Table of outward shift of the neighbours and maximum shift of a host atom, calculated with r2SCAN in the unnamed code, covering 9 indium vacancies.

```
crystal,crystal structure,defect,mean outward shift of neighbours (Å),max. shift of a host atom (Å)
In6As5P,P3m1,"In vacancy (site 1 of 6), cell of 35 atoms",-0.301,0.368
In4SbAs2P,P3m1,"In vacancy (next to 3 As and 1 Sb), cell of 31 atoms",-0.252,0.400
AlGaIn4As6,Cm,"In vacancy (site 2 of 2), cell of 35 atoms",-0.231,0.346
In5Ag2,C2/m,"In vacancy (site 3 of 3), cell of 27 atoms",-0.178,1.397
In4SbP3,P3m1,"In vacancy (site 3 of 4), cell of 31 atoms",-0.097,0.180
YIn3,Cu3Au type,"In vacancy, cell of 31 atoms",-0.049,0.095
In5AgSe4S4,P-42m,"In vacancy (next to 4 S), cell of 27 atoms",0.063,0.132
AlGaInN3,Cm,"In vacancy (site 1 of 2), cell of 23 atoms",0.096,0.160
AlIn3N4,P3m1,"In vacancy (site 3 of 3), cell of 31 atoms",0.172,0.302
```

On the whole, crystals with a larger outward shift of the neighbours have a smaller maximum shift of a host atom, though not without exception. The trend fails for the In vacancy in AlIn3N4 and the In vacancy in YIn3. Although the outward shift of the neighbours of the In vacancy in AlIn3N4 is larger (0.172 Å, against -0.049 Å), its maximum shift of a host atom is larger, at 0.302 Å against 0.095 Å. Range of outward shift of the neighbours: from -0.301 Å for the In vacancy in In6As5P up to 0.172 Å for the In vacancy in AlIn3N4. Averaged over the 3 crystals that contain arsenic, the outward shift of the neighbours is -0.261 Å. The remaining crystals average 0.001 Å.